Table of distance to the site's neighbours, change in volume per atom and substitution energy for copper-doped crystals

The table below gives the distance to the site's neighbours, change in volume per atom and substitution energy of 13 copper-doped crystals, as calculated with PBEsol in VASP.

| crystal | crystal structure | defect | mean distance to neighbours (Å) | change in volume (%) | substitution energy (eV) |
|---|---|---|---|---|---|
| CaMgNi4 | F-43m | Cu-doped, cell of 24 atoms | 2.469 | 0.620 | 0.1 |
| ScNi2 | cubic Laves | Cu-doped, cell of 24 atoms | 2.418 | 0.522 | 0.4 |
| PdPtS2 | Pmm2 | Cu-doped, cell of 32 atoms | 2.274 | −0.171 | 0.6 |
| LuZnInNi | F-43m | Cu-doped, cell of 32 atoms | 2.760 | −0.434 | 0.0 |
| Mg3CdO4 | P-4m2 | Cu-doped, cell of 32 atoms | 1.980 | −0.517 | 4.9 |
| Pd2Pt | P-3m1 | Cu-doped, cell of 27 atoms | 2.716 | −0.773 | −0.1 |
| ZnS | P6_3mc | Cu-doped, cell of 36 atoms | 2.268 | −0.775 | 1.7 |
| Mg3Zn3Se5O | R3 | Cu-doped, cell of 24 atoms | 2.054 | −1.762 | 3.3 |
| MgTiAl2O6 | P-3m1 | Cu-doped, cell of 40 atoms | 2.051 | −2.045 | 4.9 |
| MgSnAs2 | R3m | Cu-doped, cell of 28 atoms | 2.348 | −2.174 | 1.3 |
| Li3NbS4 | P-43m | Cu-doped, cell of 32 atoms | 2.327 | −2.979 | 1.4 |
| Mg2Mn3AlSe8 | R-3m | Cu-doped, cell of 28 atoms | 2.403 | −3.102 | 1.5 |
| Hg2TeSe | R3m | Cu-doped, cell of 28 atoms | 2.456 | −3.126 | 0.5 |

Crystals with a larger distance to the site's neighbours tend, on the whole, to have a lower substitution energy. An exception is found in Cu-doped Mg2Mn3AlSe8 and Cu-doped PdPtS2. The distance to the site's neighbours of Cu-doped Mg2Mn3AlSe8 is larger (2.403 Å against 2.274 Å), but its substitution energy, at 1.5 eV, is higher than that of Cu-doped PdPtS2, at 0.6 eV. Averaged over the 3 crystals that contain oxygen, the substitution energy amounts to 4.4 eV. For the others, the average is 0.7 eV.